I ran LDA calculations in GPAW 26.7.0 on 14 crystals that contain arsenic, and the table below collects their mean nearest-neighbour distance and density. The mean atomic mass needs no calculation. It is fixed by the formula. LDA usually gives volumes slightly smaller than measured, and so densities slightly too high. Whether each crystal here can actually be made is beyond what these calculations show. Some exist only on paper.

| crystal | structure | mean nearest-neighbour distance (Å) | mean atomic mass (u) | density (g/cm³) |
|---|---|---|---|---|
| CaAs2O6 | P-31m | 1.89 | 31.77 | 4.690 |
| B2AsP | P-4m2 | 1.98 | 31.88 | 4.309 |
| Mg3As2 | P-3m1 | 2.63 | 44.55 | 3.640 |
| V6AsN2 | P312 | 2.01 | 45.40 | 6.413 |
| CuSiAsS | R3m | 2.20 | 49.65 | 4.501 |
| ZnAlAsS | R3m | 2.33 | 49.84 | 4.051 |
| Al4SbAs3 | Pmm2 | 2.47 | 56.81 | 3.969 |
| GaAlAs2 | Pmc2_1 | 2.43 | 61.64 | 4.580 |
| AlIn3As4 | P-43m | 2.51 | 83.89 | 5.377 |
| NbMoAs2 | Imm2 | 2.54 | 84.67 | 8.722 |
| Ga3Sb2As | I-4m2 | 2.54 | 87.94 | 5.658 |
| AlIn2SbAs2 | Imm2 | 2.57 | 88.04 | 5.332 |
| InCdAsTe | R3m | 2.63 | 107.44 | 5.981 |
| WAs2 | C2/m | 2.52 | 111.23 | 11.262 |

Crystals with a larger mean nearest-neighbour distance mostly have a higher mean atomic mass as well, though not in every case. I note an exception in Mg3As2 and AlIn3As4. The mean nearest-neighbour distance is 2.63 Å for Mg3As2 and 2.51 Å for AlIn3As4, and the mean atomic mass is 44.55 u and 83.89 u, so the mean atomic mass of Mg3As2 is lower.